Here I collect 9 films that contain tin together with their minimum direct gap, ionisation energy and electron affinity. All values come from my own LDA calculations in GPAW. Before these calculations, the structures had been relaxed with another method, namely r2SCAN.

<table>
<tr><th>crystal</th><th>crystal structure</th><th>film</th><th>minimum direct gap (eV)</th><th>ionisation energy (eV)</th><th>electron affinity (eV)</th></tr>
<tr><td>ZrSnS4(110)</td><td>Imma</td><td>5.1 Å</td><td>1.20</td><td>6.20</td><td>5.1</td></tr>
<tr><td>Si4GeSn(010)</td><td>Imm2</td><td>6.0 Å, H-capped</td><td>1.00</td><td>4.20</td><td>3.2</td></tr>
<tr><td>HfSnS4(110)</td><td>Imma</td><td>10.3 Å</td><td>1.04</td><td>6.41</td><td>5.4</td></tr>
<tr><td>SnO2(001)</td><td>Fd-3m</td><td>8.9 Å</td><td>1.10</td><td>6.49</td><td>5.4</td></tr>
<tr><td>Si5Sn(010)</td><td>Imm2</td><td>17.8 Å, H-capped</td><td>0.45</td><td>4.37</td><td>3.9</td></tr>
<tr><td>GeSn2Te2Se(11-20)</td><td>P3m1</td><td>6.4 Å</td><td>0.93</td><td>4.91</td><td>4.2</td></tr>
<tr><td>Si3Sn(001)</td><td>Cmcm</td><td>8.0 Å, H-capped</td><td>1.10</td><td>4.80</td><td>3.7</td></tr>
<tr><td>HfSnO4(001)</td><td>P2_1/c</td><td>10.7 Å</td><td>2.22</td><td>6.99</td><td>4.8</td></tr>
<tr><td>Si2Sn(100)</td><td>I-4m2</td><td>8.2 Å, H-capped</td><td>0.75</td><td>4.60</td><td>3.9</td></tr>
</table>

Of the crystals in the table, HfSnO4(001) has the largest minimum direct gap (2.22 eV) and Si5Sn(010) the smallest (0.45 eV). As a rough rule, the higher the ionisation energy, the larger the minimum direct gap, with some exceptions. I would point to Si2Sn(100) and Si4GeSn(010) as a case that goes against this. Although Si2Sn(100) has the higher ionisation energy (4.60 eV, compared with 4.20 eV), its minimum direct gap (0.75 eV) is smaller than that of Si4GeSn(010) (1.00 eV). The 4 crystals that contain silicon have a mean minimum direct gap of 0.83 eV, the others one of 1.30 eV.